**Calculated Young's modulus, longitudinal speed of sound, transverse speed of sound and volume per atom for crystals of space group P-4m2**

Below are Young's modulus, longitudinal speed of sound, transverse speed of sound and volume per atom for 16 crystals of space group P-4m2. They come from calculations with r2SCAN, carried out in the unnamed plane-wave code.

| crystal | Young's modulus (GPa) | longitudinal speed of sound (km/s) | transverse speed of sound (km/s) | volume per atom (Å³) |
|---|---|---|---|---|
| ScAlN2 | 173 | 8.8 | 4.40 | 12.360 |
| Lu2O3 | 130 | 4.6 | 2.33 | 14.638 |
| Y2O3 | 127 | 6.2 | 3.16 | 15.643 |
| Li2Zn2AsP | 123 | 5.6 | 3.49 | 16.301 |
| Gd2O3 | 122 | 4.9 | 2.51 | 16.307 |
| V2Fe2BiSb | 135 | 5.0 | 2.33 | 16.434 |
| In2PN | 103 | 5.1 | 2.63 | 20.231 |
| Al3CuP2Se2 | 102 | 6.1 | 3.31 | 21.061 |
| CuInS2 | 73 | 4.8 | 2.39 | 21.216 |
| Ga2AsP | 129 | 5.6 | 3.33 | 21.456 |
| Al3CuP2Te2 | 93 | 5.5 | 3.00 | 23.730 |
| MgCdS2 | 51 | 5.0 | 2.33 | 23.980 |
| Al2SbAs | 95 | 5.4 | 3.08 | 26.045 |
| InAgSe2 | 38 | 3.5 | 1.56 | 28.016 |
| HgZnTe2 | 48 | 3.2 | 1.64 | 31.842 |
| HgCdTe2 | 37 | 3.0 | 1.44 | 35.365 |

There is a tendency for the volume per atom to go down as the Young's modulus goes up, with some exceptions. The tendency does not hold for V2Fe2BiSb and Y2O3. Although V2Fe2BiSb has the higher Young's modulus, 135 GPa compared with 127 GPa, its volume per atom of 16.434 Å³ is larger than the 15.643 Å³ of Y2O3. Of all entries, HgCdTe2 shows the largest volume per atom (35.365 Å³) and ScAlN2 the smallest (12.360 Å³).